Here are 9 elemental crystals with their Fermi velocity, elastic constant C44, density of states near the Fermi level and elastic constant C12. Every value was computed with rev-vdW-DF2, and the runs were done in VASP 6.6.1.

\begin{tabular}{lrrrr}
\hline
crystal & mean Fermi velocity (×10⁵ m/s) & C44 (GPa) & DOS within 0.2 eV of the Fermi level (states/eV per atom) & C12 (GPa) \\
\hline
Ru (fcc) & 6.8 & 248 & 1.080 & 244 \\
W (bcc) & 8.3 & 142 & 0.463 & 211 \\
Mn (bcc) & 2.8 & 132 & 2.050 & 233 \\
Ni (fcc) & 2.8 & 132 & 1.667 & 168 \\
Cu (fcc) & 11.1 & 81 & 0.296 & 130 \\
Ag (bcc) & 13.8 & 61 & 0.282 & 105 \\
Ti (fcc) & 3.5 & 56 & 1.694 & 100 \\
Ag (fcc) & 14.1 & 47 & 0.268 & 94 \\
Au (fcc) & 13.3 & 31 & 0.288 & 150 \\
\hline
\end{tabular}

There is a general tendency for a higher elastic constant C44 to come with a higher elastic constant C12, with some exceptions. Compare Au with Ag (bcc): the elastic constant C12 is higher for Au (150 GPa against 105 GPa), while the elastic constant C44 is lower (31 GPa against 61 GPa). Among these crystals, Ru has the highest elastic constant C12, at 244 GPa, while Ag (fcc) has the lowest elastic constant C12, at 94 GPa.